### Table of electron affinity, ionisation energy, surface energy and mean nearest-neighbour distance for films that contain selenium

So far I have finished 13 films that contain selenium. The table shows their electron affinity, ionisation energy, surface energy and mean nearest-neighbour distance, all calculated with PBE in GPAW.

```
crystal            crystal structure    film  electron affinity (eV)  ionisation energy (eV)  surface energy (J/m²)  mean nearest-neighbour distance (Å)
Zn4SeS3(010)                      Cm   9.8 Å                    3.79                    5.96                    0.4                               2.3275
GaCuSeS(11-20)                  P3m1   5.9 Å                    4.49                    5.17                    0.2                               2.3386
BaPSe3(010)                   P2_1/c   8.1 Å                    4.17                    4.32                    0.4                               2.4341
MgZnSe2(11-20)                  P3m1   8.3 Å                    3.69                    5.98                    0.3                               2.4630
Zn3Te2Se(11-20)                 P3m1   8.5 Å                    3.68                    5.37                    0.2                               2.5294
PtSnSe(001)                    P2_13   6.4 Å                    4.61                    5.26                    0.3                               2.5401
Hg2SeS(10-10)                 P6_3mc  11.3 Å                    5.14                    5.43                    0.2                               2.5625
In2CdSe4(101)                  I-42m  10.6 Å                    4.74                    5.76                    0.4                               2.5679
SnPbSeS(11-20)                   R3m   6.4 Å                    3.91                    4.38                    0.3                               2.6518
BiSbSe3(100)                    Pnma   5.8 Å                    4.47                    5.40                    0.0                               2.7062
Cd3Te2Se(010)                   Imm2   6.9 Å                    3.97                    5.43                    0.2                               2.7177
Ge2SnTe2Se(11-20)               P3m1   4.2 Å                    3.94                    4.77                    0.2                               2.7306
PbSe(110)                  rock salt  19.8 Å                    4.21                    4.47                    0.4                               2.9843
```

I see no clear relation between electron affinity and mean nearest-neighbour distance in this table. Although BaPSe3(010) (4.17 eV) and PbSe(110) (4.21 eV) are nearly equal in electron affinity, they differ clearly in mean nearest-neighbour distance, with 2.4341 Å and 2.9843 Å respectively. For the 3 entries that contain zinc, I get a mean electron affinity of 3.72 eV. The other crystals give a mean of 4.37 eV.